**Mean nearest-neighbour distance and density of crystals that contain selenium**

We calculate the mean nearest-neighbour distance and density of 18 crystals that contain selenium. We use PET-MAD-S 1.6+D3(BJ) and run the calculations in UPET 0.3.1. The table below shows the results. The formula fixes the mean atomic mass. The calculations do not produce it.

```
crystal       structure  mean nearest-neighbour distance (Å)  mean atomic mass (u)  density (g/cm³)
Hg4Se3S              Cm                                 2.46                133.92            8.317
Hg4Se3S           P-43m                                 2.61                133.92            7.839
Bi2Se3             Pnma                                 2.78                130.97            7.665
Bi4Te3Se2S           Pm                                 2.91                140.87            7.483
Hf2Se3S              Pm                                 2.60                104.33            7.056
CdHgTeSe           Pmm2                                 2.71                129.89            6.808
Cd2Hg2Te3Se         R3m                                 2.76                135.97            6.800
Bi2Sb4Te7Se2       C2/m                                 2.99                130.41            6.702
Hf3Se2S4           P3m1                                 2.57                 91.29            6.532
Mo2TeSeS2          P3m1                                 2.48                 77.10            6.369
Cd2Hg2SeS3         Pmm2                                 2.56                100.14            6.353
Cd4Te2SeS          Pmm2                                 2.65                101.98            5.563
ScSbTeSe2           R3m                                 2.76                 90.45            5.514
SiSnSe3S           P3m1                                 2.55                 69.29            5.057
AlAgSe2           I-42d                                 2.45                 73.20            5.034
SnSe2              Ibam                                 2.55                 92.22            4.721
Al2TeSe             R3m                                 2.55                 65.13            3.875
Rb8SeS3           Pm-3m                                 3.35                 71.57            3.050
```

The density of Hg4Se3S (Cm) is 8.317 g/cm³. This is the highest value here. The lowest value belongs to Rb8SeS3, at 3.050 g/cm³. As a rule, a higher mean atomic mass comes with a higher density. The rule is a tendency, not a law. An exception is Cd2Hg2Te3Se against Bi2Se3: Cd2Hg2Te3Se has the higher mean atomic mass of the two (135.97 u against 130.97 u), yet its density of 6.800 g/cm³ is lower than that of Bi2Se3 (7.665 g/cm³). Compare the volumes per atom: 33.203 Å³ for Cd2Hg2Te3Se and 28.373 Å³ for Bi2Se3. The extra room in Cd2Hg2Te3Se more than offsets its heavier atoms. That is why Cd2Hg2Te3Se is the less dense crystal. Cd4Te2SeS and Hf3Se2S4 give one more counterexample. Here Cd4Te2SeS has the higher mean atomic mass: 101.98 u versus 91.29 u. But the density of Cd4Te2SeS is 5.563 g/cm³, and that value is lower than the 6.532 g/cm³ of Hf3Se2S4. Why is Cd4Te2SeS less dense than Hf3Se2S4 when its atoms are heavier? The volume per atom of Cd4Te2SeS is 30.441 Å³, while that of Hf3Se2S4 is 23.207 Å³. Since density is mass divided by volume per atom, this larger volume outweighs the larger mass. The 5 crystals that contain mercury have a mean density of 7.223 g/cm³. The others have a mean of 5.740 g/cm³.